I ran PBEsol calculations in GPAW for 9 crystals of space group I-4. The table gives their volume per atom and transverse speed of sound.

```
crystal	volume per atom (Å³)	transverse speed of sound (km/s)
Li2ZnSiS4	19.233	2.8
SiGeSn2O8	10.081	2.8
Al2CuAgS4	19.420	2.7
ZnAgPS4	21.370	2.2
GaAsS4	23.335	2.0
AlInAg2Te4	31.256	1.7
AlCdAgHgTe4	31.932	1.6
LiZnPTe4	30.123	1.3
HfSnS4	27.627	1.3
```

For volume per atom, AlCdAgHgTe4 is at the top with 31.932 Å³. SiGeSn2O8 is at the bottom with 10.081 Å³. Transverse speed of sound and volume per atom mostly move in opposite directions. Where the transverse speed of sound is higher, the volume per atom is usually smaller. Against this, AlInAg2Te4 has a higher transverse speed of sound than HfSnS4 (1.7 km/s against 1.3 km/s). Its volume per atom, 31.256 Å³, is larger than that of HfSnS4, 27.627 Å³. For the 3 crystals that contain tellurium, I get a mean volume per atom of 31.104 Å³. The remaining ones give 20.178 Å³.